## Computed bulk modulus and Young's modulus of crystals of space group Amm2

Unnamed-code calculations with HSE06 give the bulk modulus and Young's modulus of the 6 crystals of space group Amm2 listed here. Mean atomic masses are taken from the formulas rather than computed.

| crystal | bulk modulus (GPa) | mean atomic mass (u) | Young's modulus (GPa) |
|---|---|---|---|
| TaWMo2N4 | 388 | 77 | 521 |
| W2Si3Ge | 230 | 87 | 470 |
| W2SiGe3 | 210 | 102 | 420 |
| WMoSiGe3 | 204 | 88 | 410 |
| Zr2TeSe | 114 | 97 | 176 |
| Ti3Ag5 | 89 | 85 | 90 |

Ordering by bulk modulus or by Young's modulus gives the identical sequence. The mean Young's modulus is 433 GPa for the 3 crystals that contain germanium and 262 GPa for all others.